The table lists 6 crystals that contain titanium together with their degree of spin polarisation near the Fermi level, density of states near the Fermi level, maximum atomic spin moment and formation energy. All values were calculated with PBEsol in VASP 6.6.1.

```
crystal      structure  degree of spin polarisation (%)  DOS within 0.2 eV of the Fermi level (states/eV per atom)  max. spin moment of an atom (μB)  formation energy (eV/atom)
Ti2Ta3Sn2C3       P3m1                             27.6                                                       0.78                               0.5                      0.4691
TiNbAl3Co         Amm2                              8.9                                                       0.76                               0.6                     -0.3446
ScTiO3             R3c                             19.1                                                       0.40                               0.7                     -3.2886
Li2TiAu         P4/mmm                              1.9                                                       0.72                               1.1                      0.0155
BaTi3O6         P4/mmm                             61.6                                                       0.42                               1.4                     -2.7712
HfTi3CrN5         I4mm                             12.9                                                       0.36                               2.3                     -1.6612
```

Look at the column for the density of states near the Fermi level. Its largest entry, 0.78 states/eV per atom, is that of Ti2Ta3Sn2C3. Its smallest entry, 0.36 states/eV per atom, is that of HfTi3CrN5. The density of states near the Fermi level and the maximum atomic spin moment are roughly opposed here. A higher density of states near the Fermi level generally comes with a smaller maximum atomic spin moment. An example against the trend is Li2TiAu compared with ScTiO3. With 0.72 states/eV per atom against 0.40 states/eV per atom, Li2TiAu has the higher density of states near the Fermi level. Its maximum atomic spin moment, however, is larger: 1.1 μB against 0.7 μB.